### Density and effective hole mass of crystals of space group R32

Each of the 7 crystals of space group R32 in this table has its density and effective hole mass given, calculated with PBE in SIESTA.

\begin{tabular}{lrr}
\hline
crystal & density (g/cm³) & hole mass (mₑ) \\
\hline
Sc4Se3O3 & 4.4 & 0.486 \\
Sc4S3O3 & 3.3 & 0.683 \\
LaScAl2O6 & 5.2 & 0.999 \\
ZrCdO3 & 6.1 & 1.592 \\
HfCdO3 & 8.3 & 1.601 \\
KLiTa2O6 & 6.8 & 2.157 \\
Ta2CuAgO6 & 8.8 & 3.797 \\
\hline
\end{tabular}

Crystals with a larger effective hole mass mostly have a higher density too. Sc4Se3O3 and Sc4S3O3 are one counterexample. The effective hole mass of Sc4S3O3 (0.683 mₑ) is larger than that of Sc4Se3O3 (0.486 mₑ), but the density of Sc4S3O3 (3.3 g/cm³) is lower than that of Sc4Se3O3 (4.4 g/cm³). The density ranges from 3.3 g/cm³ for Sc4S3O3 up to 8.8 g/cm³ for Ta2CuAgO6.